# Worked example: change in volume per atom and distance to the site's neighbours of point defects in crystals that contain indium

Here the change in volume per atom and distance to the site's neighbours of 18 point defects in crystals that contain indium are shown. Each value was calculated in VASP 6.6.1, with PBE as the method.

```
crystal      crystal structure                                                             defect  change in volume (%)  mean distance to neighbours (Å)
GaInTe2                   R-3m                                                             25% As                  -7.0                           2.8211
In2O3                     R-3c                                                             25% Ga                  -6.5                           2.0566
In3Pd5                    Pbam                                                           16.7% Al                  -2.4                           2.8585
In3AsP2                   P3m1                                         Zn-doped, cell of 24 atoms                  -2.4                           2.4674
AlIn7N8                     Pm                                         Ga-doped, cell of 32 atoms                  -1.9                           2.0093
Ga2In4SbAs5               P3m1                                                             20% Si                  -1.1                           2.5697
GaIn2Sb3                  P3m1                                                           8.33% Si                  -0.9                           2.6585
InAs                      Imm2  Se-doped, +3% biaxial strain in the (110) plane, cell of 32 atoms                   0.5                           2.8309
Zr2InCo2                P4/mbm                                                           8.33% Na                   0.5                           2.8114
AlInSbP                   P3m1                                                             25% Si                   0.9                           2.5488
In2SbP                    Pmm2                                                           12.5% Te                   0.9                           2.9390
Ga3InP4                  P-43m                                                           12.5% Si                   1.0                           2.4474
AlGa2InSb4                  Pm                                                           6.25% Te                   1.1                           2.8480
Al2GaInN4                   Pm                                         Mg-doped, cell of 32 atoms                   1.2                           2.1011
GaInSb2                     Cm                                                           8.33% Te                   1.4                           2.8852
InBPN                      R3m                                                              25% S                   1.8                           2.1789
InP                   wurtzite                                                             25% Ge                   3.2                           2.7124
InSb                  wurtzite                                                             25% Pb                   4.8                           3.0302
```

The distance to the site's neighbours ranges from 2.0093 Å for Ga-doped AlIn7N8 to 3.0302 Å for InSb with 25% Pb. From these values, no clear connection between distance to the site's neighbours and change in volume per atom can be drawn.

The distance to the site's neighbours of GaInTe2 with 25% As (2.8211 Å) is close to that of AlGa2InSb4 with 6.25% Te (2.8480 Å). Their change in volume per atom, however, differs clearly, with -7.0 % for GaInTe2 with 25% As against 1.1 % for AlGa2InSb4 with 6.25% Te. When the mean distance to the site's neighbours is taken separately, 2.0964 Å is obtained for the 3 crystals that contain nitrogen and 2.6990 Å for the others.